This table summarizes longitudinal speed of sound and transverse speed of sound of 12 crystals of space group Pmmm, as computed at the MACE-MPA-0 level with MACE. Unlike the other columns, the mean atomic mass comes from the formula alone.

```
crystal      mean atomic mass (u)  longitudinal speed of sound (km/s)  transverse speed of sound (km/s)
SnSiO4                      35.13                                8.04                              4.48
TaNbAl12Mo2                 49.35                                7.32                              4.29
ZrHf3C3N                    84.59                                7.04                              4.23
ScVAl2                      37.47                                6.77                              3.71
CoNiRu2                     79.94                                6.42                              3.52
MgZnCu2O4                   35.10                                6.27                              2.83
NbAlCoPt                    93.48                                5.19                              2.53
Mn5Fe3Co4                   56.50                                5.12                              3.16
CoNiPt2                    126.95                                4.80                              2.49
Na3InO2                     35.96                                4.49                              2.69
CoCu2Pt                     95.28                                4.49                              2.21
Ca3SnSe4                    69.35                                4.43                              2.56
```

Across the set, longitudinal speed of sound spans 4.43 km/s (Ca3SnSe4) to 8.04 km/s (SnSiO4). Crystals with a higher longitudinal speed of sound tend to have a higher transverse speed of sound as well. This does not hold for NbAlCoPt and Na3InO2: NbAlCoPt has the higher longitudinal speed of sound (5.19 km/s against 4.49 km/s), but its transverse speed of sound is lower (2.53 km/s against 2.69 km/s). The 3 crystals that contain platinum have a mean longitudinal speed of sound of 4.83 km/s, the others 6.21 km/s.